# Comparing maximum atomic spin moment, density of states near the Fermi level and volume per atom in crystals of space group P-3m1

Each row is one of 7 crystals of space group P-3m1, with its maximum atomic spin moment, density of states near the Fermi level and volume per atom as calculated with PBE in the unnamed plane-wave code.

```json
[
  {"crystal": "MnCrP2", "max. spin moment of an atom (μB)": 1.526, "DOS within 0.2 eV of the Fermi level (states/eV per atom)": 0.610, "volume per atom (Å³)": 12.415},
  {"crystal": "Rb2RuF6", "max. spin moment of an atom (μB)": 1.149, "DOS within 0.2 eV of the Fermi level (states/eV per atom)": 0.739, "volume per atom (Å³)": 17.635},
  {"crystal": "Rb2IrF6", "max. spin moment of an atom (μB)": 0.492, "DOS within 0.2 eV of the Fermi level (states/eV per atom)": 0.806, "volume per atom (Å³)": 17.719},
  {"crystal": "ZrCrN2", "max. spin moment of an atom (μB)": 2.071, "DOS within 0.2 eV of the Fermi level (states/eV per atom)": 0.322, "volume per atom (Å³)": 10.798},
  {"crystal": "NiPd5", "max. spin moment of an atom (μB)": 0.962, "DOS within 0.2 eV of the Fermi level (states/eV per atom)": 1.681, "volume per atom (Å³)": 14.722},
  {"crystal": "BaCu2GeO4", "max. spin moment of an atom (μB)": 0.120, "DOS within 0.2 eV of the Fermi level (states/eV per atom)": 0.648, "volume per atom (Å³)": 17.241},
  {"crystal": "Fe3Co2Ni", "max. spin moment of an atom (μB)": 2.798, "DOS within 0.2 eV of the Fermi level (states/eV per atom)": 1.238, "volume per atom (Å³)": 11.540}
]
```

If we look down the maximum atomic spin moment column, Fe3Co2Ni has the largest maximum atomic spin moment, 2.798 μB, while BaCu2GeO4 has the smallest maximum atomic spin moment, 0.120 μB. Broadly, crystals with a larger maximum atomic spin moment have a smaller volume per atom, though not every pair follows this. Not every pair fits. With 1.149 μB, Rb2RuF6 has a larger maximum atomic spin moment than NiPd5 (0.962 μB), and still its volume per atom of 17.635 Å³ is larger than that of NiPd5, 14.722 Å³. Here the method is PBE, which usually gives slightly larger volumes than measured and therefore slightly low densities.